## Results table: maximum atomic spin moment and volume per atom of crystals of space group P4/nmm

Below are 9 crystals of space group P4/nmm with their maximum atomic spin moment and volume per atom, as calculated using the unnamed plane-wave code with r2SCAN. Unlike the other columns, the mean atomic mass is taken from the formula rather than calculated.

| crystal | max. spin moment of an atom (μB) | mean atomic mass (u) | volume per atom (Å³) |
|---|---|---|---|
| ZrRuN | 0.51 | 69 | 14.070 |
| Sr2FeCuSO3 | 3.79 | 47 | 14.842 |
| DyPt2Si2 | 4.67 | 122 | 17.289 |
| CrWAsO | 2.83 | 82 | 17.399 |
| LaMnAsO | 3.91 | 71 | 19.232 |
| CrWSbO | 2.89 | 93 | 19.390 |
| LaCoSi | 0.62 | 75 | 20.145 |
| LaMnBiO | 4.17 | 105 | 22.537 |
| NaEuInHg | 6.86 | 123 | 27.385 |

As a general tendency, a higher mean atomic mass goes with a larger maximum atomic spin moment in this table. Against the tendency, LaCoSi shows a higher mean atomic mass than Sr2FeCuSO3 (75 u vs. 47 u), while its maximum atomic spin moment is smaller (0.62 μB vs. 3.79 μB).

Another departure from the trend involves CrWAsO and LaMnAsO. Although the mean atomic mass of CrWAsO is higher (82 u versus 71 u), its maximum atomic spin moment of 2.83 μB is smaller than the value of 3.91 μB for LaMnAsO. At the top of the maximum atomic spin moment range sits NaEuInHg with 6.86 μB. At the bottom is ZrRuN with 0.51 μB.